### Calculated density of states near the Fermi level and work function for films with (100) faces

The table lists density of states near the Fermi level and work function for 7 films with (100) faces. All values were calculated with r2SCAN in VASP. The atomic positions and cells were first relaxed with PBEsol.

<table>
<tr><th>crystal</th><th>crystal structure</th><th>film</th><th>DOS within 0.2 eV of the Fermi level (states/eV per atom)</th><th>work function (eV)</th></tr>
<tr><td>TiNbCu2(100)</td><td>P2/m</td><td>4.8 Å</td><td>1.2</td><td>4.037</td></tr>
<tr><td>Ru3AsP2(100)</td><td>–</td><td>8 Å, As at the surface</td><td>0.7</td><td>4.670</td></tr>
<tr><td>TiAl2(100)</td><td>Cmmm</td><td>7.8 Å</td><td>0.7</td><td>4.269</td></tr>
<tr><td>Ni2CuSn(100)</td><td>Ama2</td><td>6.4 Å</td><td>0.6</td><td>4.711</td></tr>
<tr><td>LaAl3Cu(100)</td><td>I4mm</td><td>10.6 Å</td><td>0.5</td><td>3.966</td></tr>
<tr><td>BaIn2SiGe(100)</td><td>I4mm</td><td>9.2 Å</td><td>0.5</td><td>3.736</td></tr>
<tr><td>CaSi(100)</td><td>Cmcm</td><td>13.5 Å</td><td>0.4</td><td>3.618</td></tr>
</table>

As a rule, a larger work function comes with a higher density of states near the Fermi level. The rule is not strict. Compare Ni2CuSn(100) with TiNbCu2(100). Ni2CuSn(100) has the larger work function: 4.711 eV against 4.037 eV. Its density of states near the Fermi level is lower, though: 0.6 states/eV per atom against 1.2 states/eV per atom.